Each of the 6 crystals of space group P6_3/mmc that contain sulfur below is given with its transverse speed of sound, elastic constant C12 and minimum direct gap. These were calculated with PBEsol in VASP 6.6.1.

```
crystal	transverse speed of sound (km/s)	C12 (GPa)	minimum direct gap (eV)
KNbS2	3.467	51.1	1.4
LiNbS2	3.768	54.1	1.6
AlInS3	2.895	84.1	1.2
CsLiS	2.219	15.2	2.3
RbLiS	2.618	16.4	2.4
KLiS	3.288	18.0	2.8
```

Crystals with a higher elastic constant C12 mostly have a smaller minimum direct gap. This does not hold for KLiS and CsLiS. KLiS has the higher elastic constant C12 of the two, 18.0 GPa against 15.2 GPa. Its minimum direct gap of 2.8 eV is larger than the 2.3 eV of CsLiS. Along KLiS 2.8 eV, RbLiS 2.4 eV, CsLiS 2.3 eV, one element is replaced by the next one down its group. The minimum direct gap goes down each time.